# Table of density, band gap, formation energy and mean nearest-neighbour distance for crystals of space group P-4m2

Calculations with LAK in VASP 6.6.1 gave the density, band gap, formation energy and mean nearest-neighbour distance of 14 crystals of space group P-4m2, which are collected in the table below.

```
crystal,density (g/cm³),band gap (eV),formation energy (eV/atom),mean nearest-neighbour distance (Å)
HfSiC2,7.22,0.259,-0.08,2.01
HfSnO4,8.72,2.838,-2.88,2.03
ZrHfO4,8.06,4.959,-3.85,2.06
GaIn3N4,6.50,0.389,-0.27,2.12
LaNbO4,6.21,1.826,-3.10,2.18
SiSn2C,5.20,0.000,0.70,2.38
GeSn2C,5.86,0.000,0.62,2.43
ZnSnP2,4.35,1.179,-0.31,2.45
ZnPbP2,5.52,0.000,-0.10,2.49
Ga3InAs4,5.09,0.651,-0.46,2.53
AlSbAs2,4.26,0.000,0.01,2.59
SiGeSn2,4.77,0.269,0.12,2.66
Ta5NbSb2,13.52,0.000,-0.16,2.75
GaInSb2,5.21,0.000,-0.29,2.78
```

On the whole, where the formation energy was higher, the band gap was smaller. Compared with GaInSb2, SiGeSn2 had a higher formation energy, 0.12 eV/atom against -0.29 eV/atom, and yet a larger band gap, 0.269 eV against 0.000 eV, contrary to the tendency. The 3 crystals that contain oxygen had a mean band gap of 3.208 eV, compared with 0.250 eV for the others.